This table lists the maximum gap near the Fermi level, maximum shift of a host atom, outward shift of the neighbours and defect formation energy of 10 point defects in crystals that contain arsenic, calculated with PBE in VASP 6.6.1.

<table>
<tr><th>crystal</th><th>crystal structure</th><th>defect</th><th>max. gap near the Fermi level (eV)</th><th>max. shift of a host atom (Å)</th><th>mean outward shift of neighbours (Å)</th><th>defect formation energy (eV)</th></tr>
<tr><td>In4As3P</td><td>I-42m</td><td>As vacancy (site 2 of 2), cell of 31 atoms</td><td>0.2</td><td>0.56</td><td>-0.071</td><td>2.3</td></tr>
<tr><td>GaIn3As3P</td><td>Amm2</td><td>As vacancy (next to 2 Ga and 2 In), cell of 31 atoms</td><td>0.3</td><td>0.53</td><td>-0.040</td><td>2.7</td></tr>
<tr><td>In3AsP2</td><td>I-4m2</td><td>As vacancy, cell of 29 atoms</td><td>0.3</td><td>0.40</td><td>-0.335</td><td>2.3</td></tr>
<tr><td>CaMgAsBr</td><td>Pmm2</td><td>As vacancy, cell of 31 atoms</td><td>0.6</td><td>0.37</td><td>-0.295</td><td>2.9</td></tr>
<tr><td>Al5AsP4</td><td>I-4</td><td>Al-on-As antisite, cell of 40 atoms</td><td>0.4</td><td>0.17</td><td>0.105</td><td>3.9</td></tr>
<tr><td>GaInAs2</td><td>R3m</td><td>As-on-Ga antisite, cell of 28 atoms</td><td>0.3</td><td>0.16</td><td>0.114</td><td>1.6</td></tr>
<tr><td>Al2SbAs</td><td>Cm</td><td>As-on-Sb antisite (site 3 of 3), cell of 24 atoms</td><td>0.7</td><td>0.13</td><td>-0.127</td><td>-0.7</td></tr>
<tr><td>AlInAsP</td><td>Pmm2</td><td>As-on-P antisite, cell of 32 atoms</td><td>0.9</td><td>0.08</td><td>0.068</td><td>0.1</td></tr>
<tr><td>Ga2AsP</td><td>P-4m2</td><td>As-on-P antisite, cell of 32 atoms</td><td>0.8</td><td>0.07</td><td>0.070</td><td>0.1</td></tr>
<tr><td>AlGa2As2P</td><td>Imm2</td><td>P-on-Ga antisite, cell of 30 atoms</td><td>0.5</td><td>0.06</td><td>0.050</td><td>2.4</td></tr>
</table>

The maximum shift of a host atom ranges from 0.06 Å for the P-on-Ga antisite in AlGa2As2P to 0.56 Å for the As vacancy in In4As3P. The maximum shift of a host atom and the maximum gap near the Fermi level broadly move in opposite directions: where the maximum shift of a host atom is larger, the maximum gap near the Fermi level is usually smaller. The As vacancy in CaMgAsBr and the As-on-Ga antisite in GaInAs2 run against the tendency: with a maximum shift of a host atom of 0.37 Å against 0.16 Å, the As vacancy in CaMgAsBr has the larger maximum shift of a host atom, whereas its maximum gap near the Fermi level, 0.6 eV against 0.3 eV, is larger. Only neutral defects are included, and the energies assume that atoms are exchanged with the pure elements.